For each of 6 crystals of space group I4/mcm, the file records the band gap and lattice parameter a as calculated with mBEEF using VASP.

\begin{tabular}{lrr}
\hline
crystal & band gap (eV) & a (Å) \\
\hline
Mn2B & 0.0 & 4.9795 \\
SrRuO3 & 0.0 & 5.5330 \\
SrTiO3 & 2.3 & 5.5366 \\
SrZrO3 & 4.2 & 5.7928 \\
Mn2C & 0.0 & 4.8911 \\
CaTiO3 & 2.7 & 5.3898 \\
\hline
\end{tabular}

In most cases, the entries with a larger lattice parameter a are also those with a larger band gap. SrRuO3 and CaTiO3 go against this tendency. The lattice parameter a of SrRuO3 is larger (5.5330 Å compared with 5.3898 Å), but its band gap, at 0.0 eV, is smaller than the 2.7 eV of CaTiO3. SrRuO3 (5.5330 Å) and SrTiO3 (5.5366 Å) are almost matched in lattice parameter a, yet their band gap differs noticeably, at 0.0 eV and 2.3 eV respectively.